The table lists the mean nearest-neighbour distance, maximum zone-centre phonon frequency without LO shift, Young's modulus and minimum optical phonon frequency of 12 crystals of space group C2, calculated with PET-MAD-S 1.6 in UPET 0.3.1.

```
crystal      mean nearest-neighbour distance (Å)  max. phonon at Γ, no LO shift (cm⁻¹)  Young's modulus (GPa)  min. optical phonon at Γ (cm⁻¹)
Ge2Se3S                                     2.31                                   357                   35.6                            60.73
Al4N3F3                                     1.86                                   852                  209.0                           146.84
CaAlInTe2S2                                 2.46                                   454                   31.9                            51.75
Al5Sb2AsN2                                  2.13                                   618                  118.1                           100.56
Y4N3F3                                      2.26                                   604                   92.4                            83.24
TiVSi3Ge                                    2.51                                   436                  281.1                           155.99
In2Cu2SeS3                                  2.36                                   308                   62.6                            60.62
Mg10AlTl                                    3.10                                   270                   49.6                            59.26
Mg10TlPb                                    3.18                                   246                   45.3                            44.63
ZnGa4CdSe8                                  2.42                                   263                   58.9                            43.34
Mg10InTl                                    3.16                                   255                   47.5                            50.83
Si5Sn7                                      2.55                                   423                   75.0                            51.53
```

The highest minimum optical phonon frequency in the table belongs to TiVSi3Ge (155.99 cm⁻¹), the lowest to ZnGa4CdSe8 (43.34 cm⁻¹). On the whole, the maximum zone-centre phonon frequency without LO shift and the minimum optical phonon frequency rise together: where the maximum zone-centre phonon frequency without LO shift is higher, the minimum optical phonon frequency is mostly higher too. The trend does not hold everywhere. Compared with Ge2Se3S, CaAlInTe2S2 has a higher maximum zone-centre phonon frequency without LO shift (454 cm⁻¹ against 357 cm⁻¹), but its minimum optical phonon frequency is lower (51.75 cm⁻¹ against 60.73 cm⁻¹). Likewise, the minimum optical phonon frequency of Al5Sb2AsN2 is lower than that of TiVSi3Ge (100.56 cm⁻¹ and 155.99 cm⁻¹), even though Al5Sb2AsN2 has a higher maximum zone-centre phonon frequency without LO shift (618 cm⁻¹ and 436 cm⁻¹). A mean minimum optical phonon frequency of 110.21 cm⁻¹ is found for the 3 crystals that contain nitrogen, against 64.30 cm⁻¹ for all other entries. Whether every one of these crystals can actually be made is not something these calculations reveal. Some are known only on paper.